What follows are calculated longitudinal speed of sound and formation energy for 8 crystals that contain copper. I did the calculations in MACE 0.3.16 at the MACE-MPA-0 level.

```
crystal      structure  longitudinal speed of sound (km/s)  formation energy (eV/atom)
CdCu2GeTe4        Ama2                                3.06                      -0.159
Mg2CuHg3O6        C2/m                                4.00                      -1.227
CuInS2            Aem2                                4.35                      -0.463
Ni2CuSn           Ama2                                4.74                      -0.123
Co2NiCu3Ir2         P1                                4.89                       0.119
Ga3CuP2S2        P-4m2                                5.34                      -0.496
Mg2ZnCuO4         Amm2                                6.03                      -1.866
Al2NiCu         P4/mmm                                6.06                      -0.431
```

There is no pattern I can make out linking formation energy to longitudinal speed of sound for these crystals. The spread in formation energy is set by Co2NiCu3Ir2, at 0.119 eV/atom, and Mg2ZnCuO4, at -1.866 eV/atom. Split by whether they contain nickel, the crystals give mean formation energies of -0.145 eV/atom (those 3) and -0.842 eV/atom (the rest).